This table gathers calculated values of the bulk modulus and Young's modulus for 18 crystals that contain nitrogen. All of them come from PBEsol calculations run in Quantum ESPRESSO.

| crystal | bulk modulus (GPa) | Young's modulus (GPa) |
|---|---|---|
| TaV2N3 (R32) | 356 | 616 |
| HfTiN2 (P4/mmm) | 288 | 458 |
| AlN (NiAs type) | 251 | 449 |
| TiNbN2 (P4/mmm) | 319 | 442 |
| ScAlGaN3 (I4mm) | 223 | 381 |
| Al5GaN6 (R3) | 201 | 294 |
| Sc4SeN3 (Pm-3m) | 162 | 285 |
| AlGaInN3 (Cm) | 173 | 226 |
| YScGaN3 (P3m1) | 193 | 213 |
| ScAl2GaN4 (P-42m) | 181 | 202 |
| GaInN2 (Cm) | 158 | 192 |
| GaInN2 (P-4m2) | 158 | 190 |
| Al4PN3 (R3m) | 148 | 178 |
| GaIn3N4 (P-43m) | 143 | 162 |
| ScGaN2 (P3m1) | 157 | 156 |
| CoN (zinc blende) | 279 | 153 |
| Ca2MgSbN (P4/mmm) | 68 | 131 |
| MgSiSbN (P3m1) | 62 | 74 |

Looking at the Young's modulus column, TaV2N3 stands at the top with 616 GPa, whereas MgSiSbN, at 74 GPa, has the lowest Young's modulus of the table. Across the table, crystals with a higher bulk modulus mostly have a higher Young's modulus as well, although the link is not strict. A counterexample appears with CoN and Sc4SeN3: with 279 GPa against 162 GPa, CoN has the higher bulk modulus, and still its Young's modulus is lower, at 153 GPa compared with 285 GPa.

The calculations say nothing about whether each of these crystals can be made, and a number of them exist only on paper.